# A computational survey of electron affinity and minimum direct gap in films that contain silicon

For 14 films that contain silicon, the table lists the electron affinity and minimum direct gap as computed with HSE06@PBE. I ran all calculations in GPAW. For the crystal structures, I relied on a prior relaxation performed with PBEsol.

<table>
<tr><th>crystal</th><th>crystal structure</th><th>film</th><th>electron affinity (eV)</th><th>minimum direct gap (eV)</th></tr>
<tr><td>Lu2Si2O7(110)</td><td>C2/m</td><td>10.6 Å</td><td>2.1</td><td>5.927</td></tr>
<tr><td>SiO2(101)</td><td>rutile</td><td>11.3 Å</td><td>2.6</td><td>5.771</td></tr>
<tr><td>SiC(10-10)</td><td>wurtzite</td><td>13.3 Å, H-capped</td><td>1.9</td><td>3.969</td></tr>
<tr><td>GeSiC2(11-20)</td><td>R3m</td><td>7.9 Å, H-capped</td><td>2.3</td><td>3.229</td></tr>
<tr><td>Si3Ge(11-20)</td><td>P3m1</td><td>5.8 Å, H-capped</td><td>2.7</td><td>3.159</td></tr>
<tr><td>Si3N4(0001)</td><td>P6_3/m</td><td>4.4 Å</td><td>4.1</td><td>2.826</td></tr>
<tr><td>Si4GeSn(010)</td><td>Imm2</td><td>6.0 Å, H-capped</td><td>3.2</td><td>1.758</td></tr>
<tr><td>Si5Ge(010)</td><td>Imm2</td><td>17.4 Å, H-capped</td><td>3.5</td><td>1.419</td></tr>
<tr><td>SiGe5(010)</td><td>Imm2</td><td>18.0 Å, H-capped</td><td>3.5</td><td>1.397</td></tr>
<tr><td>SiGe(10-10)</td><td>wurtzite</td><td>13.5 Å, H-capped</td><td>3.3</td><td>1.327</td></tr>
<tr><td>Si3GeSn2(010)</td><td>Imm2</td><td>8.3 Å, H-capped</td><td>3.4</td><td>1.317</td></tr>
<tr><td>SiGe3(10-10)</td><td>P6_3mc</td><td>13.7 Å, H-capped</td><td>3.4</td><td>1.249</td></tr>
<tr><td>SiC3(11-20)</td><td>R3m</td><td>5.6 Å</td><td>4.4</td><td>1.211</td></tr>
<tr><td>ZrSiC2(10-10)</td><td>P6_3mc</td><td>14.3 Å</td><td>2.8</td><td>0.893</td></tr>
</table>

SiC3(11-20) shows the largest electron affinity in the table, 4.4 eV, while SiC(10-10) shows the smallest, 1.9 eV. Crystals with a larger minimum direct gap tend to have a smaller electron affinity. An exception: Si3N4(0001) has a larger minimum direct gap than ZrSiC2(10-10) (2.826 eV against 0.893 eV), yet its electron affinity of 4.1 eV is larger than the 2.8 eV of ZrSiC2(10-10).